**Table of transverse speed of sound and bulk modulus for crystals that contain indium**

The table covers 20 crystals that contain indium. Their transverse speed of sound and bulk modulus were obtained from calculations with PET-MAD-S 1.6 in UPET 0.3.1. Mean atomic masses are taken from the chemical formula, not calculated.

```
crystal	structure	mean atomic mass (u)	transverse speed of sound (km/s)	bulk modulus (GPa)
BaIn2AgIr	I4mm	133.41	1.5	60
GaInBiAs	P-4m2	117.11	1.9	47
InPd7	Fm-3m	107.47	1.9	156
In4BiSbP2	Cm	106.50	1.9	48
Ga3In3Sb5As	Cm	103.11	2.1	46
In6Sb3As2P	Cm	102.92	2.0	50
Ga2In4Sb3As3	C2	99.06	2.2	50
Ga2In2Sb2AsP	Cm	89.81	2.2	52
In3As2P	Cmc2_1	87.55	2.3	59
In2AsP	Pca2_1	83.88	2.4	59
GaIn3SbP3	R3m	78.61	2.5	61
VInPb2O6	Amm2	67.62	1.8	76
GaIn2S3	Immm	65.92	2.3	47
ScInAg2S4	P222_1	62.97	1.5	54
Ga3In2AsN4	P1	56.98	3.3	133
Ga2InN3	I-4m2	49.38	3.6	170
Y2ScInN4	Cm	49.20	4.1	168
Sc3In2N5	Immm	43.45	4.5	191
Sc5InN6	P2/m	35.30	5.3	192
Al4GaInN6	Cm	31.38	4.9	191
```

The highest bulk modulus belongs to Sc5InN6 and the lowest bulk modulus to Ga3In3Sb5As. Bulk modulus and mean atomic mass mostly move in opposite directions in this set. InPd7 and GaIn2S3 do not follow this: InPd7 has the higher bulk modulus (156 GPa against 47 GPa), but its mean atomic mass is higher (107.47 u against 65.92 u). Of the entries, 6 contain nitrogen. Their mean bulk modulus is 174 GPa, compared with 62 GPa for the remainder. BaIn2AgIr and GaIn3SbP3 are close in bulk modulus, at 60 GPa and 61 GPa, yet their mean atomic mass differs markedly, 133.41 u for BaIn2AgIr and 78.61 u for GaIn3SbP3.

Whether every crystal here can be synthesised is not established by the calculations, and some are purely hypothetical.